Listed: elastic constant C12, Young's modulus and longitudinal speed of sound of 12 crystals that contain niobium, computed with MACE-MPA-0 in MACE.

| crystal | structure | C12 (GPa) | Young's modulus (GPa) | longitudinal speed of sound (km/s) |
|---|---|---|---|---|
| ZrNbWC3 | P3m1 | 198.07 | 423.41 | 7.6 |
| HfTaNbC3 | P3m1 | 181.76 | 517.14 | 7.2 |
| Hf2NbC2N | P3m1 | 163.35 | 432.64 | 6.7 |
| Zr2HfNbO8 | R-3m | 162.92 | 235.81 | 7.1 |
| NbNi6Mo | P-6m2 | 159.80 | 236.09 | 6.0 |
| Nb2FePt3 | R-3m | 140.35 | 274.41 | 5.0 |
| Nb3Co2Cu | P4/mmm | 131.02 | 123.41 | 5.1 |
| K2TaNbO6 | P4/mmm | 125.73 | 265.03 | 7.4 |
| KBaHfNbO6 | F-43m | 85.08 | 244.76 | 6.8 |
| ZrNbSi | P3m1 | 68.14 | 51.80 | 4.5 |
| Nb2Cd3P4 | P-43m | 63.31 | 64.06 | 4.7 |
| LaNbSi2O8 | I-4m2 | 46.67 | 147.52 | 7.1 |

HfTaNbC3 has the highest Young's modulus in the table, at 517.14 GPa. ZrNbSi has the lowest, at 51.80 GPa. A higher elastic constant C12 mostly goes with a higher Young's modulus here. Compare Zr2HfNbO8 (elastic constant C12 162.92 GPa, Young's modulus 235.81 GPa) with K2TaNbO6 (elastic constant C12 125.73 GPa, Young's modulus 265.03 GPa). Zr2HfNbO8 has the higher elastic constant C12, yet the lower Young's modulus. A further exception is found for Nb3Co2Cu and KBaHfNbO6: Nb3Co2Cu has the higher elastic constant C12 (131.02 GPa against 85.08 GPa), yet its Young's modulus is lower than that of KBaHfNbO6 (123.41 GPa against 244.76 GPa). The mean Young's modulus is 457.73 GPa for the 3 crystals that contain carbon and 182.54 GPa for all others.